### Films that contain silicon: work function, surface energy, density of states near the Fermi level and mean nearest-neighbour distance

The table lists 10 films that contain silicon with their work function, surface energy, density of states near the Fermi level and mean nearest-neighbour distance. All values were calculated with PBEsol in GPAW 26.7.0.

| crystal | crystal structure | film | work function (eV) | surface energy (J/m²) | DOS within 0.2 eV of the Fermi level (states/eV per atom) | mean nearest-neighbour distance (Å) |
|---|---|---|---|---|---|---|
| CoNiSi3Ge(11-20) | R3m | 7.6 Å | 4.97 | 1.5 | 0.450 | 2.32 |
| VPtSi(10-10) | P6_3/mmc | 3.6 Å | 4.94 | 2.1 | 1.093 | 2.46 |
| MnCo2Si(110) | Heusler | 7.9 Å | 4.92 | 2.5 | 0.694 | 2.36 |
| Si2Ge2SnC(100) | Imm2 | 7.2 Å | 4.78 | 0.8 | 0.276 | 2.18 |
| Ni2SiGe(010) | Pmc2_1 | 16.9 Å | 4.47 | 2.2 | 0.424 | 2.29 |
| Si3Ge3C2(11-20) | P3m1 | 6.7 Å | 4.43 | 0.7 | 0.248 | 2.04 |
| V3Si4As2(001) | C222 | 12.9 Å | 4.36 | 2.0 | 0.592 | 2.43 |
| ZrTiSi4(001) | C2/m | 14.4 Å | 4.23 | 1.7 | 0.253 | 2.50 |
| ZrTiSi2(010) | Pmc2_1 | 10.3 Å | 3.80 | 2.5 | 0.721 | 2.51 |
| Zr2SiGe(100) | Pmn2_1 | 7.6 Å | 3.59 | 1.9 | 0.496 | 2.58 |

- The surface energy mostly rises with the density of states near the Fermi level. Crystals with a higher density of states near the Fermi level usually show a higher surface energy.
- VPtSi(10-10) and MnCo2Si(110) go against this tendency. VPtSi(10-10) has the higher density of states near the Fermi level of the two (1.093 states/eV per atom against 0.694 states/eV per atom). Yet its surface energy is lower (2.1 J/m² against 2.5 J/m²).
- The comparison of V3Si4As2(001) with Ni2SiGe(010) gives another counterexample. For density of states near the Fermi level, the values are 0.592 states/eV per atom for V3Si4As2(001) and 0.424 states/eV per atom for Ni2SiGe(010), so the density of states near the Fermi level of V3Si4As2(001) is higher. For surface energy, the values are 2.0 J/m² for V3Si4As2(001) and 2.2 J/m² for Ni2SiGe(010), so the surface energy of V3Si4As2(001) is lower.
- The largest value of the density of states near the Fermi level is 1.093 states/eV per atom, for VPtSi(10-10). The smallest is 0.248 states/eV per atom, for Si3Ge3C2(11-20).